Density of states near the Fermi level, defect formation energy and maximum shift of a host atom for a set of hydrogen interstitials

We report here the density of states near the Fermi level, defect formation energy and maximum shift of a host atom of 9 hydrogen interstitials, each calculated with r2SCAN in the unnamed code.

| crystal | crystal structure | defect | DOS within 0.4 eV of the Fermi level (states/eV per atom) | defect formation energy (eV) | max. shift of a host atom (Å) |
|---|---|---|---|---|---|
| Ti | fcc | H interstitial, cell of 37 atoms | 1.5 | -0.806 | 0.032 |
| Nb3Ga | Pm-3n | H interstitial, cell of 33 atoms | 1.1 | -0.327 | 0.086 |
| WN | wurtzite | H interstitial, cell of 37 atoms | 0.6 | -0.143 | 0.065 |
| HfTi7Si8 | Pm | H interstitial, cell of 33 atoms | 0.4 | 0.215 | 0.060 |
| Mg4Pd3 | R-3 | H interstitial, cell of 29 atoms | 0.3 | 0.040 | 0.114 |
| ZrN | rock salt | H interstitial, cell of 33 atoms | 0.3 | 1.380 | 0.141 |
| LiHg3 | P6_3/mmc | H interstitial, +1.2% biaxial strain in the (0001) plane, cell of 25 atoms | 0.3 | 1.460 | 0.092 |
| Re2C | P6_3/mmc | H interstitial, cell of 25 atoms | 0.2 | 0.653 | 0.025 |
| CaB3C3 | R3m | H interstitial, cell of 29 atoms | 0.2 | 1.402 | 0.586 |

The H interstitial in LiHg3 shows the highest defect formation energy in the set, 1.460 eV, and the H interstitial in Ti the lowest, -0.806 eV. There is a clear tendency for the density of states near the Fermi level to be lower in crystals whose defect formation energy is higher. For the H interstitial in LiHg3 and the H interstitial in Re2C, the trend does not hold: the defect formation energy is 1.460 eV for the H interstitial in LiHg3 and 0.653 eV for the H interstitial in Re2C, whereas the density of states near the Fermi level is 0.3 states/eV per atom and 0.2 states/eV per atom, respectively, so the density of states near the Fermi level of the H interstitial in LiHg3 is higher. Only neutral defects are treated, and their energies correspond to atoms exchanged with the pure elements.